**Outward shift of the neighbours, defect formation energy and maximum shift of a host atom for a set of point defects in crystals that contain tin**

For 12 point defects in crystals that contain tin, the outward shift of the neighbours, defect formation energy and maximum shift of a host atom were calculated with MACE-MPA-0, using MACE 0.3.16, and the results are collected in the following table.

| crystal | crystal structure | defect | mean outward shift of neighbours (Å) | defect formation energy (eV) | max. shift of a host atom (Å) |
|---|---|---|---|---|---|
| Ge3SnO8 | Cmmm | Sn-on-Ge antisite (site 1 of 2), cell of 24 atoms | 0.105 | 0.2 | 0.1 |
| YAuSn | half-Heusler | Au vacancy, cell of 23 atoms | −0.104 | 1.7 | 0.2 |
| MgSnN2 | P3m1 | N vacancy (next to 1 Mg and 3 Sn), −2% biaxial strain in the (0001) plane, cell of 35 atoms | −0.033 | 1.3 | 0.2 |
| SnPS3 | Pc | S-on-P antisite (site 2 of 2), cell of 40 atoms | 0.003 | 2.1 | 0.2 |
| Zr3Hf4Sn | Pmm2 | Zr vacancy (site 3 of 3), cell of 31 atoms | −0.037 | 1.8 | 0.1 |
| Na2MgSn | P6_3/mmc | Mg vacancy, +1.5% biaxial strain in the (0001) plane, cell of 31 atoms | 0.085 | 0.8 | 0.2 |
| Si5SnC6 | P31m | Si vacancy (site 1 of 2), cell of 35 atoms | 0.173 | 5.8 | 0.3 |
| Si4SnC5 | P3m1 | Sn-on-C antisite (site 5 of 5), cell of 30 atoms | 0.460 | 6.5 | 0.5 |
| Si4GeSnN8 | Pm | Sn-on-Si antisite (site 3 of 4), cell of 28 atoms | 0.231 | 4.0 | 0.4 |
| Si3SnO8 | Immm | Si vacancy (4-fold site), cell of 35 atoms | 0.156 | 11.4 | 0.4 |
| GeSn3O8 | Cmmm | Ge-on-Sn antisite (site 1 of 2), cell of 48 atoms | −0.115 | 0.5 | 0.1 |
| MgCdSiSnO6 | R3 | Cd-on-Sn antisite, cell of 70 atoms | 0.143 | 3.6 | 0.2 |

At the extremes of the table are the Sn-on-C antisite in Si4SnC5, whose outward shift of the neighbours of 0.460 Å is the largest outward shift of the neighbours listed, and the Ge-on-Sn antisite in GeSn3O8, whose outward shift of the neighbours of −0.115 Å is the smallest outward shift of the neighbours. The table shows a broad tendency for the outward shift of the neighbours to follow the maximum shift of a host atom: where the maximum shift of a host atom is larger, the outward shift of the neighbours is usually larger too. One departure concerns the Au vacancy in YAuSn and the Sn-on-Ge antisite in Ge3SnO8. With a maximum shift of a host atom of 0.2 Å, the Au vacancy in YAuSn exceeds the Sn-on-Ge antisite in Ge3SnO8 (0.1 Å), while its outward shift of the neighbours, at −0.104 Å, is smaller than that of the Sn-on-Ge antisite in Ge3SnO8, at 0.105 Å. Separating out the 5 crystals that contain silicon gives a mean outward shift of the neighbours of 0.233 Å for this group and −0.014 Å for the others. Defect energies are reported for neutral defects, with atoms exchanged against the pure elements.